All entries are calculated values: the elastic constant C12 and elastic constant C33 of 15 crystals that contain bismuth, computed with MACE-MPA-0 using MACE.

```
crystal      structure  C12 (GPa)  C33 (GPa)
Cs2AuBiI6       P4/mmm      10.63      13.32
Bi5Sb3             R3m      23.17      32.46
Sr2SnBiP2         P4mm      37.34      47.27
K2NbBiO6            R3      69.56      73.48
AlGaBiSb           R3m      34.10      87.72
SmYAu2Bi4         P4mm      35.30      92.84
BaBiAsO6          P312      94.56      93.77
Zn4Bi2S         P4/mmm      24.77      96.70
ScInBi2O6           R3      88.02     118.30
Mn2BiSbO6           R3     135.74     124.07
LiBiO3            R-3c      76.59     152.97
Al4Bi3AsO12        R3m      95.23     214.93
CdBi2O6       P4_2/mnm      85.32     219.25
ScAl2BiO6       P4/mmm     141.18     327.03
TaSi2BiO8        I-4m2      85.07     414.84
```

- A higher elastic constant C12 is, for most entries, accompanied by a higher elastic constant C33.
- The trend does not hold for Mn2BiSbO6 and TaSi2BiO8. Although the elastic constant C12 of Mn2BiSbO6, 135.74 GPa, is higher than that of TaSi2BiO8, 85.07 GPa, the elastic constant C33 of Mn2BiSbO6 (124.07 GPa) is lower than that of TaSi2BiO8 (414.84 GPa).
- The highest elastic constant C33 in the table belongs to TaSi2BiO8 (414.84 GPa), the lowest elastic constant C33 to Cs2AuBiI6 (13.32 GPa).

These calculations say nothing about whether all of the crystals can be made, and some exist only on paper.